In this section we compare 13 point defects in crystals that contain platinum. With PBEsol in VASP, we calculate their outward shift of the neighbours and maximum shift of a host atom, which the table lists.

| crystal | crystal structure | defect | mean outward shift of neighbours (Å) | max. shift of a host atom (Å) |
|---|---|---|---|---|
| PdPtTeS | Pmm2 | Pd-on-Pt antisite, cell of 32 atoms | 0.00 | 0.03 |
| Al2NiCuPt | P3m1 | Cu vacancy, cell of 29 atoms | -0.05 | 0.14 |
| AuPt3 | C2/c | Au vacancy, cell of 31 atoms | -0.07 | 0.10 |
| PtTe | R-3m | Te-on-Pt antisite, +1% biaxial strain in the (0001) plane, cell of 28 atoms | 0.22 | 0.39 |
| PtRu3 | Cu3Au type | Pt vacancy, cell of 31 atoms | -0.04 | 0.04 |
| LaInPt4 | F-43m | In-on-Pt antisite, cell of 24 atoms | -0.01 | 0.16 |
| In2Pt | antifluorite | Pt vacancy, cell of 23 atoms | -0.06 | 0.06 |
| ScPtSb | half-Heusler | Pt vacancy, cell of 23 atoms | -0.08 | 0.12 |
| CaScPt4 | F-43m | Sc-on-Pt antisite, cell of 24 atoms | -0.06 | 0.17 |
| AlInPt | I-4m2 | Pt-on-In antisite, +3.6% biaxial strain in the (001) plane, cell of 24 atoms | -0.07 | 0.14 |
| Pt4Bi7Sb | R3 | Sb-on-Pt antisite (next to 6 Bi), cell of 24 atoms | 0.20 | 0.20 |
| Pt3TeSe4S | Cm | S-on-Se antisite (site 2 of 4), cell of 27 atoms | -0.03 | 0.04 |
| CoNiPtSi6 | P3m1 | Pt vacancy, cell of 35 atoms | -0.22 | 0.30 |

The outward shift of the neighbours does not follow the maximum shift of a host atom in any clear way here. The Te-on-Pt antisite in PtTe has the largest maximum shift of a host atom in the table (0.39 Å), and the Pd-on-Pt antisite in PdPtTeS has the smallest maximum shift of a host atom (0.03 Å).